### Calculated density and volume per atom for a set of crystals of two elements

Below are SOGGA values of density and volume per atom for 9 crystals of two elements, obtained with GPAW. Mean atomic masses derive from the chemical formulas, not from the calculations.

```
crystal	structure	density (g/cm³)	mean atomic mass (u)	volume per atom (Å³)
HfTe2	CdI2 type	8.31	144.56	28.90
MoTe2	P6_3/mmc	7.95	117.05	24.44
SnSe2	CdI2 type	5.87	92.22	26.11
MoSe2	P6_3/mmc	7.02	84.63	20.02
CdS	wurtzite	4.88	72.23	24.60
MoP	WC type	7.45	63.46	14.14
GaN	P6_3mc	6.26	41.87	11.10
SiO2	I-42d	2.19	20.03	15.21
MgB2	P6/mmm	2.69	15.31	9.45
```

Mean atomic mass and density tend to increase together across the table. The trend does not hold for SnSe2 and MoP: with a higher mean atomic mass (92.22 u against 63.46 u), SnSe2 has a lower density (5.87 g/cm³ against 7.45 g/cm³). Despite heavier atoms, SnSe2 falls below MoP in density since its volume per atom, 26.11 Å³, is larger than 14.14 Å³. The trend also fails for CdS versus GaN, where the higher mean atomic mass of CdS (72.23 u vs. 41.87 u) is accompanied by a lower density (4.88 g/cm³ vs. 6.26 g/cm³). The lower density of CdS relative to GaN, despite heavier atoms, follows from its larger volume per atom: 24.60 Å³ against 11.10 Å³. The 3 crystals that contain molybdenum have a mean density of 7.47 g/cm³, against 5.03 g/cm³ for the rest.